Elemental crystals: mean nearest-neighbour distance, density of states near the Fermi level, Fermi velocity and density

Listed below are the mean nearest-neighbour distance, density of states near the Fermi level, Fermi velocity and density of 12 elemental crystals. All values were obtained from calculations with vdW-DF-C09 in SIESTA 5.4.2.

| crystal | structure | mean nearest-neighbour distance (Å) | DOS within 0.2 eV of the Fermi level (states/eV per atom) | mean Fermi velocity (×10⁵ m/s) | density (g/cm³) |
|---|---|---|---|---|---|
| Y | hcp | 3.48 | 1.94 | 2.580 | 4.755 |
| Ti | hcp | 2.84 | 1.04 | 2.810 | 4.744 |
| Ru | bcc | 2.62 | 1.97 | 3.691 | 12.066 |
| V | bcc | 2.57 | 1.71 | 4.088 | 6.465 |
| Fe | bcc | 2.42 | 0.94 | 4.130 | 8.483 |
| Mo | bcc | 2.72 | 0.63 | 8.044 | 10.305 |
| Cu | fcc | 2.52 | 0.29 | 11.367 | 9.343 |
| Tl | hcp | 3.40 | 0.41 | 11.452 | 11.561 |
| Sb | fcc | 3.37 | 0.70 | 13.606 | 7.453 |
| Al | hcp | 2.82 | 0.41 | 14.748 | 2.709 |
| S | Pm-3m | 2.56 | 0.46 | 14.821 | 3.157 |
| In | I4/mmm | 3.22 | 0.42 | 15.764 | 7.221 |

For most entries, a higher density of states near the Fermi level is accompanied by a lower Fermi velocity. This does not hold for S and Cu. The density of states near the Fermi level of S is higher (0.46 states/eV per atom against 0.29 states/eV per atom), but its Fermi velocity is higher (14.821 ×10⁵ m/s against 11.367 ×10⁵ m/s). The highest density of states near the Fermi level in the table is found for Ru (1.97 states/eV per atom), the lowest for Cu (0.29 states/eV per atom).